Calculated density and volume per atom of crystals of space group R3m that contain nitrogen

For 8 crystals of space group R3m that contain nitrogen, the density and volume per atom were calculated with HSE06, using the unnamed code, and are collected in the following table. The mean atomic mass in the table was not calculated but follows from the formula of each crystal.

```
crystal      mean atomic mass (u)  density (g/cm³)  volume per atom (Å³)
AgCSN                       41.49             2.91                 23.64
Cu4Se3C4SN4                 39.20             3.28                 19.83
CuSeCN                      42.13             3.41                 20.51
AlGa4P4N                    44.38             4.02                 18.32
AlGa4As4N                   61.96             5.08                 20.27
AlGaIn2N4                   47.80             6.05                 13.12
Ga3In2N5                    50.88             6.51                 12.97
ZrTaCN                      74.55            10.75                 11.51
```

The volume per atom ranges from 11.51 Å³ for ZrTaCN to 23.64 Å³ for AgCSN. Where the volume per atom is larger, the density is mostly lower. This does not hold for CuSeCN and Cu4Se3C4SN4. The volume per atom of CuSeCN is larger (20.51 Å³ against 19.83 Å³), but its density is higher, at 3.41 g/cm³ against 3.28 g/cm³. That CuSeCN is denser than Cu4Se3C4SN4, despite its larger volume per atom, follows from its heavier atoms: 42.13 u on average, compared with 39.20 u. Density equals mean atomic mass divided by volume per atom, and the difference in mass is the larger effect here.